Crystals of space group Cmc2_1: formation energy and band gap

Calculations with PBEsol in GPAW gave the formation energy and band gap shown here. The set covers 19 crystals of space group Cmc2_1. Mean atomic mass is a property of the formula, not an output of the calculations.

```
crystal    mean atomic mass (u)  formation energy (eV/atom)  band gap (eV)
CoPt3Si4                     95                       −0.71          0.000
MgHg2O3                      79                       −1.05          0.000
NiPt3Si4                     95                       −0.68          0.000
BaCa2Bi2                    127                       −0.94          0.000
GePb3C2                     120                        1.16          0.000
Pt4Si3Ge                    117                       −0.66          0.000
Si3SnC2                      38                        0.31          0.000
LiSnSb                       82                       −0.24          0.000
MgCd2O3                      50                       −1.56          0.778
Ba2YInSe5                    97                       −1.65          1.065
RbNaS3                       41                       −0.76          1.165
RbKS3                        44                       −0.84          1.254
Sr2YInSe5                    86                       −1.61          1.270
Ca2YInSe5                    75                       −1.53          1.324
Ti2SN2                       31                       −1.27          1.348
MgSn2O3                      52                       −1.72          1.971
Hf2GeN2O3                    63                       −2.06          2.015
Ba2Nb2O7                     52                       −2.99          2.617
Sr2Nb2O7                     43                       −3.03          2.642
```

One element changes down a group: Ca2YInSe5 1.324 eV, Sr2YInSe5 1.270 eV, Ba2YInSe5 1.065 eV. The band gap falls at each step. A higher formation energy usually goes with a smaller band gap in this table. Compare Ti2SN2 and Ba2YInSe5. Ti2SN2 has the higher formation energy, −1.27 eV/atom against −1.65 eV/atom. Its band gap, 1.348 eV, is still larger than the 1.065 eV of Ba2YInSe5. RbNaS3 and MgHg2O3 are another exception. RbNaS3 has the higher formation energy, −0.76 eV/atom against −1.05 eV/atom. Yet its band gap is larger, 1.165 eV against 0.000 eV. Mean band gap: 0.000 eV for the 4 crystals that contain silicon, 1.163 eV for the others. PBEsol usually gives band gaps that are smaller than measured values.